The values in the table come from PBE calculations in GPAW and give the band gaps of 10 crystals that contain zirconium. A relaxation with PBE+D3(BJ) provides the crystal structures used here. The column for mean atomic mass comes from the formula alone and not from the calculations.

```
crystal        structure  mean atomic mass (u)  band gap (eV)
ZrHf3Te4Se2S2         Cm                 113.3           0.00
ZrSnTe2Se2            Pm                 103.8           0.00
ZrHfSnSe6           P312                  95.8           0.00
ZrHfSe3S            P3m1                  89.8           0.17
ZrSnSe4             P2/m                  87.6           0.00
Zr3HfSe6S2            Pm                  82.5           0.21
ZrSeS              P-3m1                  67.4           0.00
ZrSeS               P3m1                  67.4           0.42
ZrSnS4             P-3m1                  56.4           0.70
CaLi2ZrO4          P-3m1                  26.1           0.43
```

The mean atomic mass and the band gap largely run against each other: a higher mean atomic mass usually comes with a smaller band gap. ZrHfSe3S and ZrSeS (P-3m1) go against this tendency: ZrHfSe3S has the higher mean atomic mass (89.8 u against 67.4 u), yet its band gap is larger (0.17 eV against 0.00 eV). Not every crystal here is known to exist outside of calculations, and this kind of calculation cannot settle whether it can be made.